The table below collects the calculated elastic constant C12, elastic constant C13, maximum zone-centre phonon frequency without LO shift and transverse speed of sound of 11 crystals of two elements, obtained with PET-OMAD-S in UPET 0.3.1.

| crystal | C12 (GPa) | C13 (GPa) | max. phonon at Γ, no LO shift (cm⁻¹) | transverse speed of sound (km/s) |
|---|---|---|---|---|
| Ca5Bi3 (P6_3/mcm) | 20.35 | 16.0 | 230 | 2.1 |
| Pd5Mo (P-62m) | 177.91 | 155.8 | 232 | 2.5 |
| Si9Sn (I-4) | 51.28 | 59.9 | 492 | 3.9 |
| ZnBe5 (P6/mmm) | 72.57 | 18.8 | 847 | 5.1 |
| Li3Ga2 (R-3m) | 17.97 | 6.9 | 393 | 2.9 |
| Al5W (P6_322) | 67.34 | 83.3 | 393 | 4.1 |
| SrGe2 (CdI2 type) | 29.50 | 34.4 | 222 | 2.2 |
| Ta2C (CdI2 type) | 117.24 | 148.5 | 671 | 2.7 |
| Al3Ni (P-6m2) | 89.70 | 71.6 | 354 | 3.0 |
| PtTe2 (CdI2 type) | 53.64 | 51.7 | 172 | 1.5 |
| Al3Ag (P4/mmm) | 73.78 | 56.1 | 292 | 2.7 |

Crystals with a higher maximum zone-centre phonon frequency without LO shift mostly have a higher transverse speed of sound as well. An exception appears with Ta2C and Al5W. Although Ta2C has the higher maximum zone-centre phonon frequency without LO shift (671 cm⁻¹ against 393 cm⁻¹), its transverse speed of sound of 2.7 km/s is lower than the 4.1 km/s of Al5W. Of the crystals listed, ZnBe5 has the highest maximum zone-centre phonon frequency without LO shift, 847 cm⁻¹, and PtTe2 the lowest, 172 cm⁻¹.